Films that contain silver: surface energy and mean nearest-neighbour distance

For 16 films that contain silver, surface energy and mean nearest-neighbour distance were computed. The method was PET-OMat-S, and the program was UPET. The table shows the results.

| crystal | crystal structure | film | surface energy (J/m²) | mean nearest-neighbour distance (Å) |
|---|---|---|---|---|
| AlAg(11-20) | WC type | 6.0 Å | 0.78 | 2.684 |
| NiAg(11-20) | WC type | 8.2 Å | 1.05 | 2.492 |
| CeAg2As2(11-20) | P-3m1 | 4.4 Å | 0.66 | 2.684 |
| In3NiAg(11-20) | P3m1 | 4.6 Å | 0.57 | 2.724 |
| InNiAg(100) | I4mm | 4.7 Å | 1.07 | 2.638 |
| ScAg2(001) | I4/mmm | 17.9 Å | 1.20 | 2.927 |
| LiAg2(0001) | P-3m1 | 13.7 Å | 0.53 | 2.753 |
| MgAl2AgAu2(10-10) | P-3m1 | 7.8 Å | 0.93 | 2.635 |
| Ti2AlCo4Ag(100) | Cmmm | 15.1 Å | 2.10 | 2.480 |
| Al3Ag(100) | C2/m | 9.6 Å | 0.64 | 2.821 |
| InAgS2(11-20) | R-3m | 3.8 Å | 0.05 | 2.367 |
| AgRu(11-20) | WC type | 8.1 Å | 1.21 | 2.568 |
| Ag3As(0001) | P6_3/mmc | 9.6 Å | 0.54 | 2.899 |
| AgInTe2(100) | P-42_1m | 7.3 Å | -0.01 | 2.755 |
| Li4AlCu2Ag(11-20) | R-3m | 10.6 Å | 0.68 | 2.524 |
| Ag4WO4(001) | I4/mmm | 4.8 Å | 0.23 | 2.118 |

ScAg2(001) has the largest mean nearest-neighbour distance in the table, 2.927 Å. The smallest mean nearest-neighbour distance belongs to Ag4WO4(001), with 2.118 Å. Here the mean nearest-neighbour distance says little about the surface energy. No clear trend is seen.